# Poisson's ratio, shear modulus and minimum optical phonon frequency of crystals that contain nitrogen: calculated values

The table lists the Poisson's ratio, shear modulus and minimum optical phonon frequency of 10 crystals that contain nitrogen, as calculated with SevenNet-0+D3(BJ) in SevenNet.

| crystal | Poisson's ratio | shear modulus (GPa) | min. optical phonon at Γ (cm⁻¹) |
|---|---|---|---|
| Lu2InN3 (Immm) | 0.2725 | 84.41 | 103.0 |
| Sc2InN3 (Immm) | 0.2756 | 100.19 | 154.9 |
| YScInN3 (P3m1) | 0.2880 | 78.72 | 108.9 |
| ScAl6InN8 (R-3m) | 0.2434 | 137.31 | 78.8 |
| Sc4AlN5 (C2/m) | 0.2810 | 118.02 | 179.9 |
| ScAlGaN3 (Cc) | 0.3275 | 68.41 | 158.7 |
| Zn4Si3GeN8 (P1) | 0.2848 | 98.98 | 132.8 |
| SiSnN2O (Cc) | 0.2317 | 43.51 | 106.6 |
| Cd4Si3GeN8 (P1) | 0.3159 | 73.69 | 88.1 |
| Sc3AlIn2N6 (C2/m) | 0.3026 | 93.02 | 106.2 |

For Sc4AlN5 a minimum optical phonon frequency of 179.9 cm⁻¹ was obtained, the highest in the set, and for ScAl6InN8 one of 78.8 cm⁻¹, the lowest. The minimum optical phonon frequency does not follow the Poisson's ratio in any clear way here. A clear difference in minimum optical phonon frequency is found between Lu2InN3 (103.0 cm⁻¹) and Sc2InN3 (154.9 cm⁻¹), despite a nearly identical Poisson's ratio of 0.2725 and 0.2756.